# Values of ionisation energy, electron affinity and mean nearest-neighbour distance in single layers

Below you will find 6 single layers, each with its ionisation energy, electron affinity and mean nearest-neighbour distance as calculated in VASP with PBEsol.

| crystal | ionisation energy (eV) | electron affinity (eV) | mean nearest-neighbour distance (Å) |
|---|---|---|---|
| Al2PBr | 4.81 | 4.35 | 2.47 |
| SrBiSe2F | 5.24 | 4.51 | 2.63 |
| MnCdBr4 | 5.99 | 4.42 | 2.68 |
| Pb2SeS | 4.40 | 3.13 | 2.73 |
| CdGeI6 | 6.06 | 5.64 | 2.78 |
| GeIBr | 5.90 | 4.03 | 2.86 |

- As a rough guide, the crystals whose ionisation energy is higher are mostly also the ones whose electron affinity is larger.
- An example that does not fit is MnCdBr4, whose ionisation energy of 5.99 eV is higher than the 5.24 eV of SrBiSe2F, while its electron affinity, at 4.42 eV, is smaller than the 4.51 eV of SrBiSe2F.
- CdGeI6 has the highest ionisation energy in the table, at 6.06 eV. The lowest ionisation energy belongs to Pb2SeS, at 4.40 eV.